### Crystals of space group I-43d: calculated minimum direct gap and maximum zone-centre phonon frequency without LO shift

The minimum direct gap and maximum zone-centre phonon frequency without LO shift of 6 crystals of space group I-43d were calculated with PBEsol in the unnamed code, and the results are collected in the following table.

```
crystal    minimum direct gap (eV)  max. phonon at Γ, no LO shift (cm⁻¹)
Sn3N4                          0.3                                 700.3
Zr3Ni3Sb4                      0.7                                 280.1
Zr3N4                          1.6                                 762.5
Hf3N4                          1.9                                 785.8
Ge3N4                          1.9                                 834.2
Si3N4                          4.1                                 920.5
```

The maximum zone-centre phonon frequency without LO shift is highest for Si3N4, at 920.5 cm⁻¹, and lowest for Zr3Ni3Sb4, at 280.1 cm⁻¹. Broadly speaking, the crystals with a higher maximum zone-centre phonon frequency without LO shift are also those with a larger minimum direct gap, though the link is a tendency rather than a rule.

Sn3N4 and Zr3Ni3Sb4 go against this tendency. Sn3N4 has the higher maximum zone-centre phonon frequency without LO shift (700.3 cm⁻¹ against 280.1 cm⁻¹), yet its minimum direct gap is smaller: 0.3 eV against 0.7 eV. Consider Si3N4 920.5 cm⁻¹, Ge3N4 834.2 cm⁻¹, Sn3N4 700.3 cm⁻¹. Here one element moves down its group while the rest stays the same, and the maximum zone-centre phonon frequency without LO shift drops with every step.